UPET calculations with PET-OMat-S supplied the bulk modulus, minimum optical phonon frequency, volume per atom and Young's modulus of the 14 crystals of space group C2/m that contain tin tabulated below.

| crystal | bulk modulus (GPa) | min. optical phonon at Γ (cm⁻¹) | volume per atom (Å³) | Young's modulus (GPa) |
|---|---|---|---|---|
| La2MnSnO6 | 126 | 38.3 | 13.951 | 121.81 |
| Co3AuSn4 | 107 | 63.8 | 18.536 | 97.14 |
| Ni3Au2Sn2 | 102 | 49.8 | 17.361 | 63.91 |
| Zn2Ni3Sn2 | 96 | 75.5 | 16.592 | 74.59 |
| In2Ni3Sn2 | 92 | 82.0 | 18.192 | 104.54 |
| Ga2Ni3Sn2 | 90 | 67.2 | 16.613 | 107.79 |
| Cd2Ni3Sn2 | 83 | 69.3 | 18.101 | 83.15 |
| Y2AlSi2Sn | 75 | 100.0 | 21.263 | 105.96 |
| Nb2NiSnO8 | 72 | 125.3 | 14.229 | 109.25 |
| Cu5AuSn6 | 67 | 44.0 | 20.238 | 72.85 |
| Sn6Se5S | 48 | -49.4 | 27.311 | 58.22 |
| Ge3Sn2S5 | 46 | -95.2 | 22.213 | 73.72 |
| Ge4Sn3Se7 | 43 | -81.5 | 24.951 | 70.73 |
| Sn5Te4Se | 40 | -34.6 | 31.802 | 51.04 |

The volume per atom ranges from 13.951 Å³ for La2MnSnO6 to 31.802 Å³ for Sn5Te4Se. Crystals with a higher bulk modulus tend to have a smaller volume per atom. Against the trend, Co3AuSn4 combines a higher bulk modulus than Nb2NiSnO8 (107 GPa versus 72 GPa) with a larger volume per atom (18.536 Å³ versus 14.229 Å³). Split by whether they contain selenium, the crystals give mean volumes per atom of 28.021 Å³ for the 3 that do and 17.935 Å³ for the others.

In the phonon table, a negative frequency denotes an imaginary mode. Such a mode shows that the structure is not stable in this form.